Lattice parameter c, density, degree of spin polarisation near the Fermi level and lattice parameter b for crystals of space group Immm that contain nitrogen

The table below lists the lattice parameter c, density, degree of spin polarisation near the Fermi level and lattice parameter b of 6 crystals of space group Immm that contain nitrogen, calculated with PBE in VASP.

```
crystal   c (Å)  density (g/cm³)  degree of spin polarisation (%)   b (Å)
Zr2VCN2  9.5662            6.651                              5.6  4.4398
Cr2MoN3  9.1214            7.173                              7.2  4.1841
Ti2CrN3  8.8912            5.628                             19.3  4.2173
Nb2VN3   9.1990            7.550                             27.0  4.3526
Nb2CrN3  9.2325            7.579                             38.3  4.3200
Ta2CrN3  9.2457           12.301                             39.1  4.3267
```

As a rule, though not without exceptions, a higher density goes together with a higher degree of spin polarisation near the Fermi level in this table. An exception is Zr2VCN2: its density (6.651 g/cm³) is higher than that of Ti2CrN3 (5.628 g/cm³), yet its degree of spin polarisation near the Fermi level (5.6 %) is lower than that of Ti2CrN3 (19.3 %).

With PBE, the calculated volumes are usually a little too large, which makes the densities a little too low.